The table lists the minimum optical phonon frequency and volume per atom of 12 crystals of four elements, calculated with SevenNet-l3i5 in SevenNet.

```json
[
  {"crystal": "LaMg2NbO6", "structure": "Fm-3m", "min. optical phonon at Γ (cm⁻¹)": -274, "volume per atom (Å³)": 15.858},
  {"crystal": "KLiNb2O6", "structure": "R32", "min. optical phonon at Γ (cm⁻¹)": -213, "volume per atom (Å³)": 12.557},
  {"crystal": "Ca2CdNiO6", "structure": "P4/mmm", "min. optical phonon at Γ (cm⁻¹)": -205, "volume per atom (Å³)": 12.681},
  {"crystal": "KNb2BiO6", "structure": "Amm2", "min. optical phonon at Γ (cm⁻¹)": -26, "volume per atom (Å³)": 13.787},
  {"crystal": "Sr2HfNbO6", "structure": "I4/m", "min. optical phonon at Γ (cm⁻¹)": -59, "volume per atom (Å³)": 13.732},
  {"crystal": "K2OsI5Br", "structure": "I4mm", "min. optical phonon at Γ (cm⁻¹)": -27, "volume per atom (Å³)": 39.275},
  {"crystal": "ScTaGe2O6", "structure": "P4/mmm", "min. optical phonon at Γ (cm⁻¹)": -306, "volume per atom (Å³)": 12.997},
  {"crystal": "Mg6Te4SeS", "structure": "P3", "min. optical phonon at Γ (cm⁻¹)": 49, "volume per atom (Å³)": 31.105},
  {"crystal": "Sc2TlAs2P", "structure": "P-6m2", "min. optical phonon at Γ (cm⁻¹)": -42, "volume per atom (Å³)": 26.858},
  {"crystal": "SrIr2PbO6", "structure": "P-6m2", "min. optical phonon at Γ (cm⁻¹)": -133, "volume per atom (Å³)": 14.040},
  {"crystal": "ZrNbPb2O6", "structure": "P4mm", "min. optical phonon at Γ (cm⁻¹)": -59, "volume per atom (Å³)": 14.646},
  {"crystal": "HfSiGe2O8", "structure": "P3", "min. optical phonon at Γ (cm⁻¹)": -44, "volume per atom (Å³)": 19.967}
]
```

On the whole, the minimum optical phonon frequency and the volume per atom rise together: where the minimum optical phonon frequency is higher, the volume per atom is mostly larger too. Compare Sr2HfNbO6 with LaMg2NbO6: the minimum optical phonon frequency is higher for Sr2HfNbO6 (-59 cm⁻¹) than for LaMg2NbO6 (-274 cm⁻¹), while the volume per atom of Sr2HfNbO6 (13.732 Å³) is smaller than that of LaMg2NbO6 (15.858 Å³). This is an exception to the tendency.

No crystal in the table has a volume per atom above that of K2OsI5Br, which is 39.275 Å³, and none has one below that of KLiNb2O6, which is 12.557 Å³. A mean volume per atom of 14.474 Å³ is found for the 9 crystals that contain oxygen, against 32.413 Å³ for the remaining ones. Any negative frequency in this table is an imaginary frequency. It indicates that this form of the structure is not stable.